### Data set: substitution energy and gap between filled and empty levels of point defects in crystals that contain bromine

For 12 point defects in crystals that contain bromine, we report the substitution energy and gap between filled and empty levels as obtained from calculations with r2SCAN, run in GPAW 26.7.0.

| crystal | crystal structure | defect | substitution energy (eV) | gap between filled and empty levels (eV) |
|---|---|---|---|---|
| Rb2TeBr6 | Fm-3m | K-doped, cell of 36 atoms | 0.2 | 2.13 |
| Cu2HgBr4 | I-42m | Cd-doped, cell of 35 atoms | -1.2 | 0.44 |
| RbBr | rock salt | I-doped, cell of 32 atoms | 0.5 | 4.71 |
| LiBr | wurtzite | Ag-doped, cell of 36 atoms | 2.7 | 4.57 |
| Zn2PBr | P3m1 | Te-doped, cell of 36 atoms | 0.7 | 0.00 |
| CsAg2Br3 | Cmcm | Cl-doped, cell of 24 atoms | -0.1 | 2.64 |
| Na5BrCl4 | R-3m | K-doped, cell of 30 atoms | -0.1 | 5.01 |
| CdBr2 | – | Ga-doped, sheet, cell of 36 atoms | 1.5 | 0.57 |
| BaBr2 | Pnma | Se-doped, cell of 24 atoms | 2.6 | 1.08 |
| Ag3SBr | R3 | As-doped, cell of 35 atoms | 1.6 | 0.00 |
| Rb2SnBr6 | Fm-3m | Cs-doped, cell of 36 atoms | -0.2 | 1.70 |
| Sr2BrN | R-3m | O-doped, cell of 28 atoms | -2.7 | 0.00 |

The substitution energy ranges from -2.7 eV for O-doped Sr2BrN up to 2.7 eV for Ag-doped LiBr. In this table, the gap between filled and empty levels and the substitution energy show no clear relation to each other.

All defects are neutral, and their energies refer to atoms exchanged with the pure elements.